## Films with (100) faces that contain phosphorus: mean nearest-neighbour distance, ionisation energy and band gap

The table below gives calculated values of the mean nearest-neighbour distance, ionisation energy and band gap for 11 films with (100) faces that contain phosphorus. All calculations used r2SCAN as implemented in VASP 6.6.1.

| crystal | crystal structure | film | mean nearest-neighbour distance (Å) | ionisation energy (eV) | band gap (eV) |
|---|---|---|---|---|---|
| B3P2N(100) | Imm2 | 9.0 Å | 1.67 | 5.9 | 1.39 |
| In3As2P(100) | Imm2 | 4.3 Å | 2.53 | 5.4 | 1.94 |
| In5Sb3P2(100) | Imm2 | 6.6 Å | 2.64 | 5.0 | 0.62 |
| PdP2(100) | C2/c | 5.9 Å | 2.22 | 5.1 | 0.20 |
| In3SbAsP(100) | Imm2 | 8.9 Å | 2.62 | 4.9 | 0.94 |
| Al2AsP(100) | Pmn2_1 | 9.8 Å | 2.36 | 5.9 | 2.12 |
| Al5As3P2(100) | I-4m2 | 7.9 Å | 2.37 | 5.7 | 1.55 |
| BiPO4(100) | Cmcm | 10.5 Å | 1.67 | 7.6 | 3.69 |
| Al2PN(100) | P-4m2 | 8.9 Å | 2.03 | 4.9 | 0.96 |
| Ag3PS4(100) | Pmn2_1 | 7.5 Å | 2.20 | 5.9 | 2.43 |
| Ga5As3P2(100) | Imm2 | 5.9 Å | 2.38 | 5.4 | 0.58 |

At 3.69 eV, the band gap of BiPO4(100) is the largest in the table. That of PdP2(100), 0.20 eV, is the smallest. There is a clear tendency for the band gap to be larger in crystals whose ionisation energy is higher. One departure from this trend involves Ga5As3P2(100) and Al2PN(100): although the ionisation energy of Ga5As3P2(100) is higher (5.4 eV versus 4.9 eV), its band gap, 0.58 eV, is smaller than that of Al2PN(100), 0.96 eV.